## Computed density, maximum zone-centre phonon frequency without LO shift and lattice parameter a of crystals with the rock-salt structure

The table below collects the density, maximum zone-centre phonon frequency without LO shift and lattice parameter a of 12 crystals with the rock-salt structure, all of which were calculated at the PET-MAD-S 1.6 level with UPET.

```
crystal,density (g/cm³),"max. phonon at Γ, no LO shift (cm⁻¹)",a (Å)
KF,2.56,202.7,5.321
RbH,2.69,442.0,5.977
RbBr,3.29,87.0,6.937
CsI,3.68,62.0,7.770
CsF,4.63,127.7,6.018
YS,4.74,284.4,5.534
SrO,5.00,210.3,5.165
ScTe,5.64,203.7,5.879
AgI,6.68,49.6,6.159
GaBi,8.87,96.7,5.931
HgS,9.10,124.9,5.538
LuTe,9.26,141.0,6.010
```

Of the crystals in the table, CsI has the largest lattice parameter a, at 7.770 Å, while SrO has the smallest, at 5.165 Å. Taken together, the entries show the lattice parameter a falling as the maximum zone-centre phonon frequency without LO shift grows in most cases, so that a higher maximum zone-centre phonon frequency without LO shift mostly goes with a smaller lattice parameter a. One pair that goes against it is RbH and KF. Although RbH has the higher maximum zone-centre phonon frequency without LO shift, 442.0 cm⁻¹ compared with 202.7 cm⁻¹, its lattice parameter a of 5.977 Å is larger than the 5.321 Å of KF.